I calculated the formation energy, density and minimum direct gap of 10 crystals of space group Cm with PBE. The program used was VASP 6.6.1. The results are collected in the table.

```
crystal      formation energy (eV/atom)  density (g/cm³)  minimum direct gap (eV)
Lu4S5O                           -2.169              6.9                     2.30
Ga2SiGeO7                        -1.991              4.6                     2.48
CaZn5O6                          -1.646              4.9                     1.14
Sc4InB2N7                        -0.957              4.2                     0.88
B8PN7                            -0.867              3.4                     0.78
Zn3SeS2                          -0.759              4.4                     1.62
Mg2Zn3Te4S                       -0.689              4.5                     1.49
Ca2Mg4Bi3Sb                      -0.592              5.1                     0.69
ScAlIn4N6                        -0.407              5.7                     0.82
Al2Ga2Sb3As                      -0.205              4.6                     0.23
```

Ga2SiGeO7 has a minimum direct gap of 2.48 eV. This is the largest minimum direct gap in the table. Al2Ga2Sb3As has the smallest minimum direct gap, at 0.23 eV. Crystals with a larger minimum direct gap tend to have a lower formation energy. This is a general trend and not a strict rule. One exception can be seen when Zn3SeS2 is compared with CaZn5O6. Zn3SeS2 has the larger minimum direct gap, 1.62 eV against 1.14 eV. But its formation energy is higher, -0.759 eV/atom against -1.646 eV/atom. The 3 crystals that contain oxygen have a mean minimum direct gap of 1.97 eV. The other crystals have a mean minimum direct gap of 0.93 eV.